# Minimum optical phonon frequency, maximum zone-centre phonon frequency without LO shift and mean nearest-neighbour distance across crystals that contain silicon

This brief covers 12 crystals that contain silicon. The minimum optical phonon frequency, maximum zone-centre phonon frequency without LO shift and mean nearest-neighbour distance in the table come from my Tersoff calculations in LAMMPS 22 Jul 2025. I took the mean atomic mass from the formula, not from the calculations.

```
crystal  structure  min. optical phonon at Γ (cm⁻¹)  max. phonon at Γ, no LO shift (cm⁻¹)  mean nearest-neighbour distance (Å)  mean atomic mass (u)
SiO2          Imma                             -195                                1239.9                                1.638                  20.0
Si11Ge        Pmm2                               97                                 533.1                                2.355                  31.8
SiGe          Amm2                              124                                 500.8                                2.382                  50.4
SiGe        P2_1/m                              126                                 515.8                                2.377                  50.4
Si11Ge          Cm                              133                                 532.7                                2.354                  31.8
SiGe2        I-4m2                              137                                 440.7                                2.410                  57.8
Si7Ge         Amm2                              137                                 527.7                                2.357                  33.7
SiGe7        P-43m                              157                                 411.3                                2.425                  67.1
Si5Ge        I-4m2                              167                                 525.5                                2.362                  35.5
Si5Ge3       P-43m                              178                                 497.0                                2.375                  44.8
SiC2         P-3m1                              270                                2277.1                                1.651                  17.4
Si5C3        P-43m                              410                                1685.6                                1.985                  22.1
```

SiC2 has the highest maximum zone-centre phonon frequency without LO shift here (2277.1 cm⁻¹), while SiGe7 has the lowest (411.3 cm⁻¹). On the whole, a higher maximum zone-centre phonon frequency without LO shift mostly comes with a lower mean atomic mass here. SiGe (P2_1/m) and Si5Ge3 do not fit the tendency. With 515.8 cm⁻¹ against 497.0 cm⁻¹, SiGe (P2_1/m) has the higher maximum zone-centre phonon frequency without LO shift, while its mean atomic mass of 50.4 u is higher than the 44.8 u of Si5Ge3. The 9 crystals that contain germanium have a mean maximum zone-centre phonon frequency without LO shift of 498.3 cm⁻¹. The others average 1734.2 cm⁻¹.

I list imaginary phonon frequencies as negative values. Any negative entry therefore means the structure is not stable as given.